### Results for crystals that contain germanium: minimum direct gap, effective hole mass and effective electron mass

The table below lists the minimum direct gap, effective hole mass and effective electron mass of 8 crystals that contain germanium. All values were calculated with PBEsol in VASP. Before these calculations, the structures were relaxed with PBE.

| crystal | structure | minimum direct gap (eV) | hole mass (mₑ) | electron mass (mₑ) |
|---|---|---|---|---|
| Zr3GeO8 | P-4m2 | 0.962 | 1.4 | 0.35 |
| Si3Ge2O10 | C2 | 4.393 | 2.3 | 0.70 |
| Cs2Ge2Br3Cl3 | P-4m2 | 0.803 | 0.1 | 0.16 |
| Si3GeO8 | C2 | 4.437 | 2.3 | 0.62 |
| Zr2HfGeO8 | Imm2 | 2.030 | 1.8 | 0.62 |
| ZrTi2GeO8 | Imm2 | 1.397 | 2.1 | 0.88 |
| Si3Ge3N8 | Imm2 | 1.994 | 0.7 | 0.38 |
| Zr3Ge3N8 | R3 | 1.224 | 1.4 | 0.34 |

Of the crystals in the table, Si3GeO8 has the largest minimum direct gap, at 4.437 eV, and Cs2Ge2Br3Cl3 has the smallest, at 0.803 eV. In most cases, a larger effective hole mass goes together with a larger minimum direct gap. Compare Zr3GeO8 and Si3Ge3N8: the effective hole mass is larger for Zr3GeO8 (1.4 mₑ as opposed to 0.7 mₑ), yet the minimum direct gap of Zr3GeO8 is smaller, at 0.962 eV against 1.994 eV.